# Table of volume per atom and band gap: crystals that contain zinc

Below are the volume per atom and band gap of 7 crystals that contain zinc, as calculated using r2SCAN+SOC in the unnamed plane-wave code.

| crystal | structure | volume per atom (Å³) | band gap (eV) |
|---|---|---|---|
| ZnAu | P4/nmm | 16.1 | 0.0 |
| Zn2CdO3 | Cmc2_1 | 13.1 | 0.7 |
| Ti4ZnPbN2 | P-6m2 | 14.0 | 0.0 |
| ZnCd5O6 | P31m | 15.4 | 0.2 |
| ZnO | wurtzite | 11.8 | 1.2 |
| ZnSiP2 | I-42d | 18.9 | 1.6 |
| ZnCdO2 | Cm | 13.8 | 0.5 |

The volume per atom and the band gap do not appear to be related in any consistent way here.